This report covers 9 crystals of space group P4mm. Their densities of states near the Fermi level were obtained from vdW-DF-cx calculations carried out with SIESTA. The crystal structures were relaxed beforehand with PBE, a different method from the one used for these values. The mean atomic mass in the table is not a result of the calculations but follows directly from the formula.

| crystal | mean atomic mass (u) | DOS within 0.2 eV of the Fermi level (states/eV per atom) |
|---|---|---|
| TiAlCoNi | 48 | 0.96 |
| TiAlCoAg | 60 | 0.89 |
| TiAlCoIr | 82 | 0.84 |
| ZrHfCo6B | 70 | 0.81 |
| ZrHfCu6B | 74 | 0.78 |
| ZrHfNi6B | 70 | 0.46 |
| ZrHfIr6B | 159 | 0.40 |
| Zn2GeSbP | 71 | 0.32 |
| ZrHfPt6B | 161 | 0.30 |

Among these crystals, ZrHfPt6B has the lowest density of states near the Fermi level, 0.30 states/eV per atom, while TiAlCoNi has the highest density of states near the Fermi level, 0.96 states/eV per atom. There is a tendency in the table: a higher density of states near the Fermi level mostly comes with a lower mean atomic mass. Compare TiAlCoIr with ZrHfNi6B. Although TiAlCoIr has a higher density of states near the Fermi level (0.84 states/eV per atom versus 0.46 states/eV per atom), its mean atomic mass is higher (82 u versus 70 u). The 4 crystals that contain cobalt have a mean density of states near the Fermi level of 0.88 states/eV per atom, the others one of 0.45 states/eV per atom.